Below are 11 point defects in crystals that contain manganese. For each, distance to the site's neighbours, change in volume per atom and density of states near the Fermi level were computed with r2SCAN in VASP.

| crystal | crystal structure | defect | mean distance to neighbours (Å) | change in volume (%) | DOS within 0.4 eV of the Fermi level (states/eV per atom) |
|---|---|---|---|---|---|
| Ba2MnMoO6 | Fm-3m | 12.5% Rb | 2.924 | -1.70 | 0.1 |
| MnAl12 | Im-3 | Si-doped, cell of 26 atoms | 2.737 | -0.58 | 0.3 |
| MnPtSb | half-Heusler | As-doped, cell of 24 atoms | 2.617 | -1.37 | 0.3 |
| MnCo2Ge | Heusler | Re-doped, cell of 32 atoms | 2.472 | 1.54 | 0.3 |
| MnAl2Ni3 | P4/mmm | Ga-doped, cell of 24 atoms | 2.599 | 2.45 | 0.5 |
| ZrMn4Al8 | I4/mmm | 6.25% Ga | 2.827 | -0.02 | 0.5 |
| MnPtSn | half-Heusler | 25% Ir | 2.657 | -0.53 | 0.6 |
| MnFeNi2 | P4/mmm | 25% Cu | 2.583 | 0.70 | 0.6 |
| Mn2Ni5Pt | P4/mmm | 5% Cu | 2.542 | 0.32 | 0.6 |
| MnFeCo3Ni3 | P4mm | 16.7% Pd | 2.554 | 3.15 | 0.7 |
| MnGaCo2 | Heusler | Pb-doped, cell of 32 atoms | 2.576 | 2.95 | 0.8 |

At the top for distance to the site's neighbours stands Ba2MnMoO6 with 12.5% Rb, with 2.924 Å. At the bottom stands Re-doped MnCo2Ge, with 2.472 Å. Change in volume per atom and distance to the site's neighbours run in opposite directions, as a rule. A larger change in volume per atom mostly comes with a smaller distance to the site's neighbours. Ga-doped MnAl2Ni3 breaks the tendency. With 2.45 %, its change in volume per atom is larger than the 0.32 % of Mn2Ni5Pt with 5% Cu. Its distance to the site's neighbours of 2.599 Å is larger than the 2.542 Å of Mn2Ni5Pt with 5% Cu. Split the table. The 3 crystals that contain cobalt average 2.534 Å in distance to the site's neighbours, the remaining ones 2.686 Å.